Electron affinity, band gap and ionisation energy of sheets that contain chlorine

The data cover 8 sheets that contain chlorine. For each one the table gives the electron affinity, band gap and ionisation energy. We calculated them with LDA, using GPAW 26.7.0. The structures used here come from an earlier relaxation with r2SCAN+D3(BJ).

```
crystal	form	electron affinity (eV)	band gap (eV)	ionisation energy (eV)
BeCl2	single layer	1.6	6.19	7.79
AlClO	2 layers	2.3	5.74	7.99
AlCl3	4 layers	2.4	5.21	7.59
MgCl2	single layer	3.4	4.45	7.85
YCl3	single layer	3.7	4.75	8.43
Cd3Br4Cl2	single layer	4.1	3.44	7.54
ScAlCl6	2 layers	4.5	3.65	8.16
CdCl2	2 layers	4.6	3.62	8.22
```

In most cases, the electron affinity is smaller where the band gap is larger. This is a tendency, not a rule. The trend does not hold for YCl3 and MgCl2. Band gap: 4.75 eV for YCl3, 4.45 eV for MgCl2. Electron affinity: 3.7 eV for YCl3, 3.4 eV for MgCl2. So YCl3 has the larger band gap, but its electron affinity is larger. The band gap is largest for BeCl2 and smallest for Cd3Br4Cl2. The values are 6.19 eV and 3.44 eV.